Table of electron affinity, minimum direct gap and surface energy for films that contain scandium

For 14 films that contain scandium I ran PBEsol calculations in Quantum ESPRESSO 7.5 to get the electron affinity, minimum direct gap and surface energy. The values are in the table.

| crystal | crystal structure | film | electron affinity (eV) | minimum direct gap (eV) | surface energy (J/m²) |
|---|---|---|---|---|---|
| Sc2AlN3(100) | Cmc2_1 | 16.0 Å | 1.8 | 0.927 | 1.582 |
| Y2ScAlO6(11-20) | P-6m2 | 7.0 Å | 1.9 | 3.231 | 1.126 |
| ScAlN2(010) | C2/m | 6.0 Å | 2.7 | 1.236 | 2.711 |
| YScN2(010) | C2/m | 8.3 Å | 2.7 | 0.273 | 2.527 |
| YSc2InN4(100) | I-4m2 | 11.6 Å | 2.8 | 0.992 | 1.055 |
| ScInN2(010) | Pmmn | 9.1 Å | 2.8 | 1.871 | 1.040 |
| ScAuO2(10-10) | P6_3/mmc | 5.6 Å | 3.0 | 2.407 | 0.746 |
| Sc2InN3(110) | I4/mmm | 4.5 Å | 3.0 | 1.037 | 1.113 |
| Sc4AlN5(110) | I4/mmm | 6.6 Å | 3.2 | 0.439 | 1.250 |
| Sc2GaInO6(10-10) | P-3m1 | 11.7 Å | 3.4 | 2.140 | 0.879 |
| ScPdSb(110) | half-Heusler | 4.4 Å | 3.6 | 0.486 | 1.314 |
| Sc2SeSO(11-20) | P6_3mc | 3.6 Å | 4.0 | 1.936 | 0.734 |
| ScInO3(100) | C2/m | 5.7 Å | 4.2 | 2.058 | 0.993 |
| Sc2GeTe2Se2(100) | Imm2 | 5.6 Å | 4.2 | 1.093 | 0.214 |

- I see a tendency for the surface energy to be lower where the electron affinity is larger.
- ScPdSb(110) and ScInN2(010) do not fit the trend: electron affinity 3.6 eV against 2.8 eV, yet surface energy 1.314 J/m² against 1.040 J/m², so the surface energy of ScPdSb(110) is higher.
- I split the table: the 7 crystals that contain nitrogen average 1.611 J/m² in surface energy, the remaining ones 0.858 J/m².
- The surface energy runs from 0.214 J/m² for Sc2GeTe2Se2(100) up to 2.711 J/m² for ScAlN2(010).